Below are 7 crystals that contain zinc with their volume per atom and band gap. We computed them with PBE+D3, using CP2K 2026.2.

| crystal | structure | volume per atom (Å³) | band gap (eV) |
|---|---|---|---|
| La6ZnSiC2 | P4/mmm | 27.17 | 0.00 |
| ZnCu2SnSe3S | Cm | 22.39 | 0.00 |
| ZnGeAsP | P3m1 | 21.68 | 0.00 |
| Mg3Zn4O7 | R3m | 12.34 | 1.06 |
| MgZn3Te4 | Cm | 30.03 | 1.22 |
| Zn6TeSe3S2 | C2 | 22.59 | 1.31 |
| Zn4Se3S | Cc | 22.03 | 1.39 |

Sorted by band gap, the crystals show no clear pattern in volume per atom.